# Computed energy above the bulk, mean nearest-neighbour distance, density of states near the Fermi level and layer spacing for sheets that contain selenium

In this table, 7 sheets that contain selenium appear with their energy above the bulk, mean nearest-neighbour distance, density of states near the Fermi level and layer spacing. None of the numbers were measured. All were calculated with r2SCAN+D3(BJ) in the unnamed plane-wave code.

| crystal | form | energy above the bulk (J/m²) | mean nearest-neighbour distance (Å) | DOS within 0.2 eV of the Fermi level (states/eV per atom) | layer spacing (Å) |
|---|---|---|---|---|---|
| TiSeS | 2 layers | 0.438 | 2.457 | 0.138 | 5.927 |
| NbWSe2S2 | 2 layers | 0.542 | 2.459 | 0.464 | 6.207 |
| TiSe2 | 3 layers | 0.401 | 2.547 | 0.232 | 6.248 |
| ReMoSeS3 | 2 layers | 0.490 | 2.400 | 0.508 | 6.253 |
| Ta2PdSe5 | 2 layers | 0.421 | 2.547 | 0.143 | 6.554 |
| Zr2Te3Se | 2 layers | 0.372 | 2.814 | 0.141 | 6.696 |
| V2Se | 3 layers | 0.763 | 2.536 | 0.753 | 9.493 |

The largest mean nearest-neighbour distance in the table belongs to Zr2Te3Se, at 2.814 Å, and the smallest to ReMoSeS3, at 2.400 Å. A higher energy above the bulk usually comes with a smaller mean nearest-neighbour distance in this table, with some exceptions. One exception is V2Se: its energy above the bulk is higher than that of TiSeS (0.763 J/m² against 0.438 J/m²), yet its mean nearest-neighbour distance is larger, at 2.536 Å against 2.457 Å.